## Results for crystals of space group P4/mmm: Poisson's ratio, elastic constant C12 and elastic constant C33

Below are the Poisson's ratio, elastic constant C12 and elastic constant C33 of 10 crystals of space group P4/mmm. All values were calculated at the revPBE level with SIESTA 5.4.2.

```
crystal,Poisson's ratio,C12 (GPa),C33 (GPa)
ZrHfN2,0.25,187.5,514.48
NbSF2,0.31,17.5,320.75
TiWC2,0.22,218.8,728.75
ZrTiC2,0.20,125.5,462.81
Al2NiCu,0.31,116.1,153.84
TiTaC2,0.20,178.8,627.91
CrWO6,0.27,54.0,522.14
TiNbC2,0.20,169.3,604.11
CsHg4As3,0.34,27.0,17.41
ReWO6,0.28,46.0,622.72
```

Of the crystals listed, TiWC2 has the highest elastic constant C12, at 218.8 GPa, while NbSF2 has the lowest, at 17.5 GPa. As a rule, though not without exceptions, a higher Poisson's ratio goes together with a lower elastic constant C12 in this table. This does not hold for ZrHfN2 and ZrTiC2. Although the Poisson's ratio of ZrHfN2 is higher (0.25 compared with 0.20), its elastic constant C12 is higher (187.5 GPa compared with 125.5 GPa). The same departure from the tendency appears for TiWC2 and TiTaC2. Although TiWC2 has the higher Poisson's ratio of the two (0.22 versus 0.20), its elastic constant C12 is higher: 218.8 GPa against 178.8 GPa. The 4 crystals that contain carbon have a mean elastic constant C12 of 173.1 GPa, against 74.7 GPa for the others.